Results for crystals of space group Pmm2: formation energy and volume per atom

The table below gives the formation energy and volume per atom of 13 crystals of space group Pmm2, all calculated with PBEsol in VASP 6.6.1.

| crystal | formation energy (eV/atom) | volume per atom (Å³) |
|---|---|---|
| YSc3AlInN6 | -1.420 | 11.60 |
| KScTi2O6 | -3.065 | 12.30 |
| ScTaSn2O6 | -2.401 | 13.59 |
| Nb4AsP3 | -1.011 | 15.93 |
| Nb3AlPtMo3 | -0.254 | 15.94 |
| ZrHf2TiSi4 | -0.570 | 16.65 |
| AlCd3Ir3As | 0.025 | 17.32 |
| PdPtTeO | -0.175 | 18.53 |
| Al2InBP4 | -0.294 | 18.90 |
| Au2Pd2SnSb | -0.025 | 20.94 |
| Al2InBSb2As2 | 0.037 | 24.29 |
| BaNiTeS | -1.032 | 24.68 |
| AlGa3Bi3P | 0.001 | 28.44 |

If you compare two crystals, the one with the higher formation energy usually has the larger volume per atom as well. There are exceptions, such as AlCd3Ir3As compared with BaNiTeS. The formation energy is higher for AlCd3Ir3As, at 0.025 eV/atom rather than -1.032 eV/atom, and yet the volume per atom is smaller, at 17.32 Å³ rather than 24.68 Å³. Averaged over the 3 crystals that contain scandium, the formation energy is -2.295 eV/atom. For the others it is -0.330 eV/atom.

Bear in mind that these calculations say nothing about whether every one of these crystals can be made. Some are known only as predictions.